## Point defects in crystals that contain copper: defect formation energy and density of states near the Fermi level

This record gives calculated defect formation energy and density of states near the Fermi level for 9 point defects in crystals that contain copper. The calculations were run in CP2K 2026.2 with LDA.

```
crystal   crystal structure                                      defect  defect formation energy (eV)  DOS within 0.4 eV of the Fermi level (states/eV per atom)
CaCuP              P6_3/mmc                Ca vacancy, cell of 23 atoms                         3.767                                                       0.22
Mg3CuO4               Pm-3m  O vacancy (next to 6 Mg), cell of 31 atoms                         7.108                                                       0.25
Al2Cu          antifluorite            C interstitial, cell of 25 atoms                         3.057                                                       0.29
CuAsS                  Pnma                As vacancy, cell of 23 atoms                         1.538                                                       0.30
Cu3Sn              P6_3/mmc            N interstitial, cell of 25 atoms                         1.968                                                       0.30
CuGeAs         half-Heusler            N interstitial, cell of 25 atoms                         1.569                                                       0.32
Mg2Cu3Ag               R-3m                Mg vacancy, cell of 23 atoms                         1.592                                                       0.34
TiAl4Cu               I-4m2            N interstitial, cell of 25 atoms                        -0.902                                                       0.42
CdCu3S4                P3m1   S vacancy (site 4 of 4), cell of 31 atoms                         1.467                                                       0.54
```

The defect formation energy was highest for the O vacancy in Mg3CuO4 (7.108 eV) and lowest for the N interstitial in TiAl4Cu (-0.902 eV). As a rule, where the defect formation energy was higher, the density of states near the Fermi level was lower. The trend did not hold for the Mg vacancy in Mg2Cu3Ag compared with the As vacancy in CuAsS. Although the Mg vacancy in Mg2Cu3Ag had the higher defect formation energy (1.592 eV versus 1.538 eV), its density of states near the Fermi level (0.34 states/eV per atom) was higher than that of the As vacancy in CuAsS (0.30 states/eV per atom).